Using VASP with PBEsol, I obtained volume per atom, maximum zone-centre phonon frequency without LO shift, effective hole mass and minimum direct gap for 12 crystals of space group P-43m. These are listed in the table.

```
crystal,volume per atom (Å³),"max. phonon at Γ, no LO shift (cm⁻¹)",hole mass (mₑ),minimum direct gap (eV)
ZnCd3Te4,32.5,166.2,0.152,0.75
Si5Ge3,20.9,466.2,0.169,0.38
Zn3CdTe4,29.5,176.8,0.175,1.01
Mg4GeBr4,29.0,267.0,0.296,0.62
Hf4CoIr3Sb4,19.9,224.9,0.352,1.21
Sn3As4,27.1,220.5,0.354,0.67
B4Sb3P,16.1,666.7,0.354,0.83
SnC7,8.0,1162.5,0.371,1.37
Sn3P4,24.2,307.3,0.373,0.77
Si3C5,9.1,889.0,0.472,1.26
Ge3C5,10.1,830.6,0.532,1.61
LiPF4,13.5,536.6,5.385,3.44
```

In most cases I see a larger minimum direct gap go along with a larger effective hole mass. An exception is Sn3As4: its effective hole mass (0.354 mₑ) is larger than that of Zn3CdTe4 (0.175 mₑ), yet its minimum direct gap (0.67 eV) is smaller than that of Zn3CdTe4 (1.01 eV). The largest minimum direct gap in the table belongs to LiPF4 (3.44 eV), the smallest to Si5Ge3 (0.38 eV).